# Table of Poisson's ratio, density, Young's modulus and Debye temperature for crystals that contain silver

Here we look at 10 crystals that contain silver. Their Poisson's ratio, density, Young's modulus and Debye temperature were calculated in SevenNet with SevenNet-l3i5, and the table below shows the results.

| crystal | structure | Poisson's ratio | density (g/cm³) | Young's modulus (GPa) | elastic Debye temperature (K) |
|---|---|---|---|---|---|
| Ta8Ag2O21 | C2/m | 0.37 | 9.2 | 180 | 396 |
| Ag2Sb8O21 | C2/m | 0.36 | 6.8 | 139 | 402 |
| CoAg4PdSn2 | Pm | 0.41 | 9.8 | 54 | 181 |
| InAg2AuPd | R3m | 0.41 | 11.4 | 50 | 159 |
| Cu4AgAu3Sn4 | Amm2 | 0.41 | 10.5 | 48 | 162 |
| Cu2AgAuSn4 | P3m1 | 0.39 | 8.7 | 43 | 161 |
| MgAg | CsCl type | 0.40 | 5.9 | 37 | 190 |
| ZrCrAgSe4 | P2/m | 0.37 | 5.7 | 35 | 175 |
| SrZrAg2Te4 | Cmm2 | 0.27 | 5.6 | 26 | 139 |
| CdAg2Pb | Pmm2 | 0.45 | 9.9 | 15 | 88 |

There is a general tendency in the table for the Poisson's ratio to increase as the density increases. Contrary to this tendency, Ta8Ag2O21 has a higher density than MgAg (9.2 g/cm³ against 5.9 g/cm³), while its Poisson's ratio is lower (0.37 against 0.40). Compare ZrCrAgSe4 and SrZrAg2Te4: their density is almost the same (5.7 g/cm³ and 5.6 g/cm³), but their Poisson's ratio clearly differs, 0.37 against 0.27.